# Table of minimum direct gap and ionisation energy for films that contain oxygen

The minimum direct gap and ionisation energy of 16 films that contain oxygen are listed below. They were computed with SIESTA, using PW91. The structures used here come from an earlier relaxation with PBE.

\begin{tabular}{lrrrr}
\hline
crystal & crystal structure & film & minimum direct gap (eV) & ionisation energy (eV) \\
\hline
HfGeO4(100) & Cmmm & 13.2 Å & 0.9 & 7.8 \\
ZnWO4(001) & P2/c & 5.0 Å & 3.8 & 7.7 \\
AgReO4(001) & I4\_1/a & 5.8 Å & 2.6 & 7.4 \\
GeSnO4(010) & Cmmm & 13.3 Å & 0.7 & 7.4 \\
ZnP2O6(001) & C2/c & 9.5 Å & 2.5 & 7.1 \\
HfO2(100) & Pca2\_1 & 7.9 Å & 4.0 & 6.9 \\
Li2TaSbO6(11-20) & R-3 & 5.2 Å & 2.4 & 6.6 \\
LiAlO2(001) & P4\_12\_12 & 9.4 Å & 3.8 & 6.4 \\
CsClO3(100) & Pmn2\_1 & 6.6 Å & 5.6 & 6.0 \\
Li3Al2GaO6(10-10) & P31m & 9.3 Å & 2.0 & 5.9 \\
ZnBeO2(11-20) & P3m1 & 8.9 Å & 2.6 & 5.9 \\
LaAlO3(100) & I4/mcm & 5.4 Å & 3.8 & 5.6 \\
AlInCdO4(11-20) & R3m & 5.0 Å & 0.9 & 5.6 \\
Ta2O5(010) & Pmmn & 6.6 Å & 2.8 & 5.4 \\
LiO(11-20) & P6\_3/mmc & 7.9 Å & 1.8 & 4.6 \\
Ti2N2O(010) & Cmc2\_1 & 12.1 Å & 2.0 & 4.3 \\
\hline
\end{tabular}

At the top of the range in minimum direct gap stands CsClO3(100), with 5.6 eV. At the bottom stands GeSnO4(010), with 0.7 eV. The data give no clear trend between the ionisation energy and the minimum direct gap. CsClO3(100) and ZnBeO2(11-20) have nearly the same ionisation energy, 6.0 eV and 5.9 eV. Their minimum direct gap differs clearly, 5.6 eV against 2.6 eV.